Computed density and band gap for a set of crystals that contain selenium

For 20 crystals that contain selenium, the density and band gap were calculated with r2SCAN using GPAW 26.7.0, and the results are given below. Unlike the other columns, the mean atomic mass is determined by the composition alone and does not come from the calculations.

```
crystal             density (g/cm³)  band gap (eV)  mean atomic mass (u)
HgPbSe2 (R-3m)                8.885          0.000                 141.4
Ta3WSe8 (Cmmm)                8.207          0.000                 113.2
Ag2Se (P2_12_12_1)            8.097          0.000                  98.2
Ag2Se (P2_1/c)                7.661          0.000                  98.2
TlSbSe2 (R-3m)                7.019          0.000                 121.0
CuAgSe (Cmcm)                 6.877          0.146                  83.5
Pb4TeSeS2 (P3m1)              6.140          1.322                 137.4
Ga2HgSe4 (I-4)                5.936          1.451                  93.7
Ge6Te2Se3S (C2/m)             5.726          0.000                  80.0
Sn2SeS (P4/mmm)               5.597          0.000                  87.1
MgIn4CdSe8 (F-43m)            5.537          1.077                  87.7
Zn2TeSe (P-4m2)               5.526          1.518                  84.3
ZrSnSe4 (Cmmm)                5.389          0.000                  87.6
WMoSe6 (P4/mmm)               5.264          0.000                  94.2
ZrTiSe4 (Imma)                5.126          0.000                  75.8
AlGaIn2Se4 (I222)             5.115          0.000                  80.3
TiSe2 (I4_1/amd)              4.960          0.000                  68.6
MgSe (NiAs type)              4.170          3.147                  51.6
Mg4Te3Se (P-43m)              3.653          2.736                  69.9
Na3PSe4 (I-43m)               3.534          1.516                  52.0
```

The density ranges from 3.534 g/cm³ for Na3PSe4 to 8.885 g/cm³ for HgPbSe2. A tendency is seen for the density to be higher where the mean atomic mass is higher.

One deviation is found for WMoSe6 and CuAgSe. The mean atomic mass is 94.2 u for WMoSe6 and 83.5 u for CuAgSe, while the density is 5.264 g/cm³ and 6.877 g/cm³, so the density of WMoSe6 is lower despite its higher mean atomic mass. That WMoSe6 is less dense than CuAgSe while having heavier atoms is accounted for by the room each atom occupies, 29.7 Å³ compared with 20.2 Å³.